For 10 crystals of space group C2/c I ran r2SCAN calculations in GPAW. The table shows the resulting effective hole mass and minimum direct gap. The average atomic mass is fixed by the formula, so it doesn't depend on the calculations.

```
crystal    hole mass (mₑ)  mean atomic mass (u)  minimum direct gap (eV)
CaMgSi2O6            2.17                    22                      6.0
LuYSi2O7             2.58                    39                      5.4
Al2Ge2O7             4.70                    28                      4.4
Ta2O5                3.85                    63                      3.8
Hf2N2O               0.75                    80                      2.5
AgSbS2               1.12                    73                      1.7
Sc3InN4              0.61                    38                      1.5
VAg3O4               1.24                    55                      1.5
YSc2N3               0.37                    37                      1.1
SiGe                 0.16                    50                      0.9
```

The minimum direct gap ranges from 0.9 eV for SiGe up to 6.0 eV for CaMgSi2O6. In general, the minimum direct gap and the effective hole mass go up together here. Where the minimum direct gap is larger, the effective hole mass tends to be larger too. It doesn't hold for every pair. For CaMgSi2O6 I get a minimum direct gap of 6.0 eV and an effective hole mass of 2.17 mₑ, for Al2Ge2O7 a minimum direct gap of 4.4 eV and an effective hole mass of 4.70 mₑ, so CaMgSi2O6 has the larger minimum direct gap but its effective hole mass is smaller. I also see this with Hf2N2O compared to VAg3O4. The minimum direct gap of Hf2N2O is larger, 2.5 eV against 1.5 eV, while its effective hole mass is smaller, 0.75 mₑ against 1.24 mₑ. I get a mean minimum direct gap of 3.9 eV for the 6 crystals that contain oxygen and 1.3 eV for all others.